Record of mean nearest-neighbour distance and minimum direct gap for crystals of space group Pmm2

Below: mean nearest-neighbour distance and minimum direct gap for 8 crystals of space group Pmm2, as calculated with HSE06 in VASP. Unlike the other columns, the mean atomic mass followed directly from the formula.

| crystal | mean nearest-neighbour distance (Å) | mean atomic mass (u) | minimum direct gap (eV) |
|---|---|---|---|
| Al3InN4 | 1.918 | 31 | 3.33 |
| AlGaTeS2 | 2.343 | 58 | 3.32 |
| Al3InP4 | 2.386 | 40 | 2.22 |
| Al3InAs4 | 2.476 | 62 | 2.02 |
| Al3InSb4 | 2.688 | 85 | 1.66 |
| Si7Ge | 2.356 | 34 | 1.29 |
| GaBAsP | 2.144 | 47 | 1.12 |
| SiGe2Sn | 2.492 | 73 | 0.52 |

The mean nearest-neighbour distance ranged from 1.918 Å for Al3InN4 up to 2.688 Å for Al3InSb4. A larger mean nearest-neighbour distance tended to go with a higher mean atomic mass in this table.

One case ran the other way: Al3InP4, with the larger mean nearest-neighbour distance (2.386 Å against 2.343 Å for AlGaTeS2), had a mean atomic mass of 40 u, lower than the 58 u of AlGaTeS2. Si7Ge and GaBAsP also went against the trend. Si7Ge had the larger mean nearest-neighbour distance of the two (2.356 Å against 2.144 Å), but its mean atomic mass was lower, at 34 u against 47 u for GaBAsP. The mean nearest-neighbour distance of AlGaTeS2 (2.343 Å) was close to that of Si7Ge (2.356 Å). Their mean atomic mass still differed clearly, at 58 u against 34 u.